Here I collect 16 crystals that contain arsenic together with their shear modulus and density. All values come from my own PET-OMat-S+D3(BJ) calculations in UPET.

```
crystal         structure  shear modulus (GPa)  density (g/cm³)
ScAsTeSe2             R3m                29.14             5.61
TaAsBr8              P2/m                 9.29             4.99
GaIn2As2P           I-4m2                28.54             5.18
AlIn4AsP4              Cm                32.29             4.57
Sb4As4Te6Se5S         P-1                19.86             6.14
AlIn4Sb3As2           R3m                20.96             5.32
ZrTiCo2As2          P-4m2                93.02             7.45
AlGa2In3As6            P1                29.82             5.20
In2AsP                R3m                27.89             5.15
Al3Tl3SbAs2P3        P31m                27.69             5.64
Si2AsP                 Cm                31.43             3.23
Ga3BSbAs3              Cm                37.51             5.40
Al12BiSb2As3P6         P1                35.59             3.56
Ga3In2AsP4           Imm2                37.75             4.64
Al5Ga3Sb3As5           Cm                34.45             4.48
K5Sr2As3           I4/mmm                11.79             2.84
```

If there is a connection between density and shear modulus in these crystals, the table does not show it clearly. Of the crystals in the table, ZrTiCo2As2 has the highest density (7.45 g/cm³) and K5Sr2As3 the lowest (2.84 g/cm³). I should add that calculations of this kind cannot show whether every crystal here can be made. Some exist only on paper.